## Young's modulus, mean nearest-neighbour distance and Poisson's ratio: results for crystals that contain titanium

The table below lists Young's modulus, mean nearest-neighbour distance and Poisson's ratio for 12 crystals that contain titanium, calculated with MACE-MPA-0+D3(BJ) in MACE 0.3.16.

```
crystal                Young's modulus (GPa)  mean nearest-neighbour distance (Å)  Poisson's ratio
TiO2 (P4_2/mnm)                        258.2                                 1.95            0.293
HfTiPb2O6 (P4/mmm)                     229.5                                 2.15            0.285
Ba3Zr2TiO9 (P-3m1)                     229.2                                 2.22            0.258
Mg2TiGeO6 (R3)                         224.8                                 1.91            0.274
BaTi2SnO6 (P4/mmm)                     222.3                                 2.15            0.294
Zr3TiNi4Ge4 (P-43m)                    196.8                                 2.47            0.290
TiNiGe (half-Heusler)                  182.7                                 2.42            0.296
TiNiSn (half-Heusler)                  146.5                                 2.55            0.329
HfTiPb2O6 (Amm2)                       131.3                                 2.06            0.327
TiVP4O14 (P1)                           86.3                                 1.57            0.239
TiGeN2O (Cc)                            73.8                                 1.81            0.180
Ti2N2O (Cmc2_1)                         55.9                                 1.86            0.193
```

Poisson's ratio is highest for TiNiSn (0.329) and lowest for TiGeN2O (0.180). In most pairs of crystals, the one with the larger mean nearest-neighbour distance also has the higher Poisson's ratio. Ba3Zr2TiO9 and TiO2 run against this tendency. Ba3Zr2TiO9 has the larger mean nearest-neighbour distance, 2.22 Å against 1.95 Å, yet its Poisson's ratio is lower: 0.258 against 0.293.